Values of maximum gap near the Fermi level, change in volume per atom and distance to the site's neighbours are given for 7 point defects in crystals that contain lithium. They were obtained from PBE+D3(BJ) calculations run in VASP 6.6.1.

```
crystal    crystal structure                                                             defect  max. gap near the Fermi level (eV)  change in volume (%)  mean distance to neighbours (Å)
LiH2N               P4_2/ncm                                                           6.25% Mn                               1.193                  3.24                            2.310
LiInO2                P4/nmm                  12.5% Mg, +1.5% biaxial strain in the (001) plane                               1.232                  1.17                            1.925
LiInI2Br2               P2/m                                         Sn-doped, cell of 24 atoms                               1.347                  0.11                            2.925
Li3LaSeC                P3m1                                          P-doped, cell of 24 atoms                               1.370                 −0.84                            2.524
LiHO                  P4/nmm  Mn-doped, −1% biaxial strain in the (001) plane, cell of 24 atoms                               1.936                  0.73                            2.062
LiC                     Immm                  12.5% Mg, −1.5% biaxial strain in the (100) plane                               2.913                 −1.68                            2.163
Li2AlInS4                I-4                                         Ga-doped, cell of 32 atoms                               3.060                 −1.65                            2.297
```

No clear relation between change in volume per atom and distance to the site's neighbours appears in this table. The distance to the site's neighbours ranges from 1.925 Å for LiInO2 with 12.5% Mg to 2.925 Å for Sn-doped LiInI2Br2.